The table lists density, minimum direct gap, volume per atom and formation energy for 6 crystals of space group P3m1 that contain tellurium, calculated with rev-vdW-DF2 in CP2K.

```
crystal	density (g/cm³)	minimum direct gap (eV)	volume per atom (Å³)	formation energy (eV/atom)
WMoTeS3	6.99	0.924	19.935	-0.75
WMoTe3S	8.00	0.378	24.038	-0.30
WMo3Te6Se2	7.61	0.915	25.355	-0.25
ScGe2SbTe5	5.81	0.432	30.182	-0.45
GeBi3SbTe7	6.99	0.363	33.952	-0.20
MgHgTe2	5.54	0.256	35.966	-0.45
```

WMoTe3S has the highest density in the table, 8.00 g/cm³. The lowest density, 5.54 g/cm³, belongs to MgHgTe2. Where the density is higher, the volume per atom is mostly smaller.

An exception: the density of WMo3Te6Se2 is higher than that of WMoTeS3 (7.61 g/cm³ against 6.99 g/cm³), whereas its volume per atom is larger (25.355 Å³ against 19.935 Å³). The heavier atoms of WMo3Te6Se2, 116.27 u on average against 83.93 u for WMoTeS3, explain why it is denser than WMoTeS3 although its volume per atom is larger. The mean density is 7.53 g/cm³ for the 3 crystals that contain molybdenum and 6.11 g/cm³ for the remainder.